The following table holds shear modulus, volume per atom and transverse speed of sound of 19 crystals of three elements, as computed with PET-OMAD-S in UPET. The mean atomic mass follows from the formula of each crystal and is no output of the calculations.

| crystal | structure | shear modulus (GPa) | volume per atom (Å³) | mean atomic mass (u) | transverse speed of sound (km/s) |
|---|---|---|---|---|---|
| Cd3HgTe4 | P-43m | 12.5 | 34.4 | 131 | 1.403 |
| YPd2Pb | Heusler | 25.7 | 19.5 | 127 | 1.540 |
| Pd4Te5Se3 | R3 | 23.9 | 22.1 | 108 | 1.715 |
| AlSn2N | P6_3/mmc | 23.7 | 18.2 | 70 | 1.928 |
| ZnSnSe2 | P4/mmm | 25.7 | 22.4 | 86 | 2.010 |
| Lu3TlC | Pm-3m | 65.3 | 21.1 | 148 | 2.365 |
| AlBSb2 | R3m | 36.3 | 23.1 | 70 | 2.683 |
| PtRuW2 | Pmm2 | 135.9 | 14.8 | 166 | 2.698 |
| Sc4Sb3P | Pm-3m | 39.3 | 23.0 | 72 | 2.747 |
| HfMoN | I-4m2 | 97.6 | 13.2 | 96 | 2.837 |
| Si5Ge7P16 | P1 | 28.3 | 20.0 | 41 | 2.888 |
| KMgP | P4/nmm | 20.3 | 24.5 | 31 | 3.083 |
| Lu2Si2O7 | C2/m | 59.9 | 12.7 | 47 | 3.121 |
| BaMg2P2 | P-3m1 | 37.1 | 24.6 | 50 | 3.328 |
| ScAlGa | Imma | 59.7 | 17.2 | 47 | 3.618 |
| Ta5NbN6 | Pmm2 | 199.0 | 10.6 | 90 | 3.761 |
| Zr4AsN3 | Pm-3m | 103.0 | 14.0 | 60 | 3.802 |
| Ga3AlN4 | P3m1 | 104.3 | 11.2 | 37 | 4.381 |
| YSc4N5 | I4/mmm | 152.4 | 11.8 | 34 | 5.663 |

The shear modulus spans from 12.5 GPa for Cd3HgTe4 to 199.0 GPa for Ta5NbN6. The table shows the volume per atom mostly running against the shear modulus: higher shear modulus, smaller volume per atom. Compare Sc4Sb3P with AlSn2N: the shear modulus of Sc4Sb3P is higher (39.3 GPa against 23.7 GPa), and still its volume per atom is larger, at 23.0 Å³ against 18.2 Å³. Mean shear modulus: 113.3 GPa for the 6 crystals that contain nitrogen, 43.8 GPa for all others.